## Films with (11-20) faces that contain gallium, calculated band gap and surface energy

The table below lists band gap and surface energy for 15 films with (11-20) faces that contain gallium, calculated with PBE in SIESTA.

| crystal | crystal structure | film | band gap (eV) | surface energy (J/m²) |
|---|---|---|---|---|
| ScGaIn2O6(11-20) | P-6m2 | 6.9 Å | 1.546 | 1.14 |
| Ga2SiTe(11-20) | P3m1 | 6.2 Å | 0.605 | 0.50 |
| Ga3SbAs2(11-20) | P3m1 | 6.3 Å | 0.328 | 0.53 |
| GaIn3As4(11-20) | R3m | 4.3 Å | 1.661 | 0.37 |
| CaGa2(11-20) | P6/mmm | 6.5 Å | 0.000 | 0.99 |
| Ga4InSb5(11-20) | R3m | 6.7 Å | 0.260 | 0.45 |
| BaGaCu2(11-20) | R-3m | 8.7 Å | 0.000 | 0.91 |
| Al3GaSb2P2(11-20) | R3m | 8.3 Å | 0.950 | 0.53 |
| LaGa2(11-20) | P6/mmm | 10.7 Å | 0.000 | 1.21 |
| Ga3In2As5(11-20) | R3m | 8.4 Å | 1.087 | 0.48 |
| GaInSb2(11-20) | R3m | 9.1 Å | 0.718 | 0.38 |
| AlGa2In2As5(11-20) | R3m | 4.2 Å | 1.764 | 0.42 |
| AlGaSbAs(11-20) | P3m1 | 4.2 Å | 1.666 | 0.41 |
| Al2Ga2InAs5(11-20) | R3m | 6.2 Å | 0.416 | 0.64 |
| Ga2SbP(11-20) | P3m1 | 4.1 Å | 1.584 | 0.34 |

Surface energy and band gap tend to move in opposite directions: where surface energy is higher, band gap is usually smaller. ScGaIn2O6(11-20) and Ga4InSb5(11-20) do not fit this pattern. Surface energy is higher for ScGaIn2O6(11-20) (1.14 J/m² against 0.45 J/m²), while its band gap is larger (1.546 eV against 0.260 eV).

Mean surface energy is 0.44 J/m² for the 6 crystals that contain antimony and 0.74 J/m² for the rest. Values of surface energy range from 0.34 J/m² for Ga2SbP(11-20) to 1.21 J/m² for LaGa2(11-20).